## Outward shift of the neighbours and maximum shift of a host atom of point defects in crystals that contain phosphorus from calculation

In what follows, 18 point defects in crystals that contain phosphorus are compared by their outward shift of the neighbours and maximum shift of a host atom, all calculated with SevenNet-0 in SevenNet.

```
crystal      crystal structure                                               defect  mean outward shift of neighbours (Å)  max. shift of a host atom (Å)
AlGa2Sb2P                 P3m1                         Al vacancy, cell of 23 atoms                                 -0.29                          0.310
GaIn3As3P                   Pm           As vacancy (site 2 of 3), cell of 31 atoms                                 -0.30                          0.562
Al4Sb2AsP                  R3m    Al-on-Sb antisite (site 2 of 2), cell of 32 atoms                                 -0.09                          0.102
Al2InP3                   P3m1  P vacancy (next to 3 Al and 1 In), cell of 23 atoms                                 -0.28                          1.438
In3AsP2                  I-4m2                         As vacancy, cell of 29 atoms                                 -0.44                          0.446
Fe3PO7                     R3m            O vacancy (2-fold site), cell of 32 atoms                                 -0.33                          0.369
Al3Ga2As2P3               Imm2                  Ga-on-As antisite, cell of 30 atoms                                  0.05                          0.083
AlGa2P3                  I-4m2                         Al vacancy, cell of 29 atoms                                 -0.30                          0.298
TaNbAsP                   Imm2                  Ta-on-Nb antisite, cell of 36 atoms                                 -0.01                          0.011
In4As3P                  P-43m                  As-on-In antisite, cell of 32 atoms                                 -0.11                          0.120
TaNb3P4                   Pmm2            P vacancy (site 2 of 4), cell of 31 atoms                                 -0.03                          0.050
Ga2In2AsP3                 R3m                  In-on-As antisite, cell of 32 atoms                                  0.11                          0.211
AlGa4In2P7                Imm2           Ga vacancy (site 1 of 4), cell of 27 atoms                                 -0.38                          0.424
GaP                       R-3m                         Ga vacancy, cell of 27 atoms                                 -0.05                          0.177
Al5SbAs3P                  R3m    Sb-on-As antisite (site 2 of 3), cell of 70 atoms                                  0.15                          0.156
In4SbP3                  P-43m                   P-on-Sb antisite, cell of 32 atoms                                 -0.20                          0.200
Al2SbP                   P-4m2                         Sb vacancy, cell of 31 atoms                                 -0.46                          0.606
Al6GaAs6P                   Cm           Al vacancy (site 2 of 6), cell of 27 atoms                                 -0.26                          0.287
```

Between the Ta-on-Nb antisite in TaNbAsP and the P vacancy in Al2InP3 lies the full spread in maximum shift of a host atom, from 0.011 Å to 1.438 Å. Crystals with a larger maximum shift of a host atom mostly have a smaller outward shift of the neighbours. An exception appears with the In-on-As antisite in Ga2In2AsP3 and the Al-on-Sb antisite in Al4Sb2AsP. Although the In-on-As antisite in Ga2In2AsP3 has the larger maximum shift of a host atom (0.211 Å against 0.102 Å), its outward shift of the neighbours of 0.11 Å is larger than the -0.09 Å of the Al-on-Sb antisite in Al4Sb2AsP. Another counterexample involves the P vacancy in Al2InP3 and the O vacancy in Fe3PO7. The maximum shift of a host atom of the P vacancy in Al2InP3 is larger, at 1.438 Å against 0.369 Å for the O vacancy in Fe3PO7, whereas its outward shift of the neighbours, -0.28 Å, is larger than that of the O vacancy in Fe3PO7, -0.33 Å.